## Band gap, effective hole mass and effective electron mass in crystals of three elements, computed values

For 6 crystals of three elements, band gap, effective hole mass and effective electron mass were computed using r2SCAN in GPAW, and the results are collected below. All calculations start from structures relaxed with PBE.

```
crystal  structure  band gap (eV)  hole mass (mₑ)  electron mass (mₑ)
CsLuS2        R-3m            2.5             0.6               0.453
YAlO3         R-3c            5.7             1.0               1.049
ZnSiN2        P3m1            1.1             0.7               0.247
GaInN2          Cm            0.7             0.2               0.082
Al2AsP         R3m            1.8             0.3               0.326
B2PN          P3m1            0.6             0.3               0.408
```

Broadly, where the effective hole mass is larger, the band gap is larger too. Not every pair fits. ZnSiN2 has 0.7 mₑ for the effective hole mass and CsLuS2 has 0.6 mₑ, but the band gap of ZnSiN2 (1.1 eV) is smaller than that of CsLuS2 (2.5 eV). Between B2PN (0.6 eV) and YAlO3 (5.7 eV) lies the whole spread of band gap in this table. Splitting the table, the 3 crystals that contain nitrogen give a mean band gap of 0.8 eV, and the remaining ones 3.3 eV.